Table of calculated densities: crystals that contain tungsten

Using VASP 6.6.1 with PBEsol, we calculated the densities of 17 crystals that contain tungsten. The table summarizes the values. The mean atomic mass column follows from the chemical formula and does not depend on the calculations.

```
crystal,mean atomic mass (u),density (g/cm³)
Li2WO4 (spinel),37.39,5.8
Cr7WN8 (P3m1),41.24,8.4
Ti2Al9W (P4/mmm),43.53,4.7
Sr2MgWO6 (I4/m),47.94,6.5
AlWN2 (R-3m),59.71,10.9
Ga2WB2 (Imm2),68.98,9.3
Sr2CeWS6 (P4/mmm),69.16,4.7
Ba3WO6 (R-3),69.18,6.4
Ti2NbCo8W (Pmm2),70.33,9.9
Zr3W2N5 (P-6m2),71.14,10.6
TiAl5AgW2 (Fmm2),73.15,7.9
TlW2BiO6 (Pmm2),87.70,11.3
Ta3W2MoN6 (P3),90.88,13.7
TiAlWSn3 (Cc),102.47,8.5
NbW (P3m1),138.37,13.5
TaW2Mo2 (C2/m),148.11,15.5
Pt2W (Immm),191.33,21.2
```

The mean atomic mass and the density mostly move in the same direction. A crystal with a higher mean atomic mass usually also has a higher density. Comparing TiAl5AgW2 with AlWN2 shows an exception. The mean atomic mass of TiAl5AgW2 is higher (73.15 u against 59.71 u), while its density is lower (7.9 g/cm³ against 10.9 g/cm³). Although the atoms of TiAl5AgW2 are heavier than those of AlWN2, TiAl5AgW2 is the less dense crystal. Density is the mean atomic mass over the volume per atom, and the volume per atom of TiAl5AgW2 (15.4 Å³) is enough above that of AlWN2 (9.1 Å³) to account for the difference. The same departure from the tendency is seen for Sr2CeWS6 relative to Cr7WN8. Sr2CeWS6 has a higher mean atomic mass, 69.16 u as opposed to 41.24 u. Its density is nevertheless lower, at 4.7 g/cm³ compared with 8.4 g/cm³ for Cr7WN8. The volume per atom explains the result. At 24.4 Å³, the atoms of Sr2CeWS6 take up more room than those of Cr7WN8, at 8.2 Å³. Since density is mean atomic mass divided by volume per atom, this makes Sr2CeWS6 the less dense crystal despite its heavier atoms.